Using VASP 6.6.1 with PBE, we computed longitudinal speed of sound and electronic permittivity for 15 crystals that contain calcium. The values follow.

| crystal | longitudinal speed of sound (km/s) | electronic relative permittivity |
|---|---|---|
| CaTe (rock salt) | 4.03 | 6.59 |
| BaCa2AsP (P4mm) | 3.71 | 6.45 |
| CaMg2N2 (P-3m1) | 8.29 | 5.81 |
| K2Ca2AsP (P4mm) | 4.12 | 5.71 |
| CaZn6CdS8 (P-42m) | 4.90 | 5.70 |
| BaCaTi2O6 (P4mm) | 4.99 | 5.46 |
| CaTi2PbO6 (Pmm2) | 4.82 | 5.30 |
| CaLu2S4 (spinel) | 4.16 | 4.99 |
| BaCaZr2O6 (Fm-3m) | 7.25 | 4.76 |
| Ca2TaAlO6 (P4/mmm) | 7.64 | 4.54 |
| Ca3PF3 (Pm-3m) | 6.32 | 3.52 |
| Cs2Ca2Br5Cl (I4/mmm) | 3.18 | 2.93 |
| Cs2Ca2BrCl5 (I4/mmm) | 3.69 | 2.75 |
| CaCl2 (Pnnm) | 4.27 | 2.74 |
| Ca3PbF8 (Pm-3m) | 5.15 | 2.53 |

The longitudinal speed of sound and the electronic permittivity show no clear relation in this table. With almost equal longitudinal speeds of sound of 3.71 km/s and 3.69 km/s, BaCa2AsP and Cs2Ca2BrCl5 still differ clearly in electronic permittivity: 6.45 against 2.75.